The following table gathers the distance to the site's neighbours, maximum gap near the Fermi level and change in volume per atom of 7 point defects in crystals that contain magnesium. All values come from calculations with r2SCAN, carried out in VASP.

| crystal | crystal structure | defect | mean distance to neighbours (Å) | max. gap near the Fermi level (eV) | change in volume (%) |
|---|---|---|---|---|---|
| Mg2SiO4 | Cmc2_1 | B-doped, cell of 42 atoms | 2.044 | 4.07 | 2.0 |
| Ba3MgNb2O9 | P-3m1 | 16.7% Ti | 2.009 | 3.24 | −0.4 |
| MgTe | wurtzite | 4.17% Be | 2.516 | 3.14 | −1.7 |
| MgS | P6_3mc | P-doped, cell of 48 atoms | 2.530 | 2.85 | 0.5 |
| MgCd5S6 | P3m1 | Te-doped, cell of 36 atoms | 2.779 | 1.52 | 1.9 |
| MgZn2Te3 | P3m1 | 16.7% P | 2.504 | 1.51 | −6.1 |
| MgZn2O3 | Imm2 | 10% Mn | 2.039 | 0.89 | 0.7 |

The maximum gap near the Fermi level ranges from 0.89 eV for MgZn2O3 with 10% Mn up to 4.07 eV for B-doped Mg2SiO4. For these crystals, knowing the maximum gap near the Fermi level tells us little about the change in volume per atom, since the two are not clearly related here.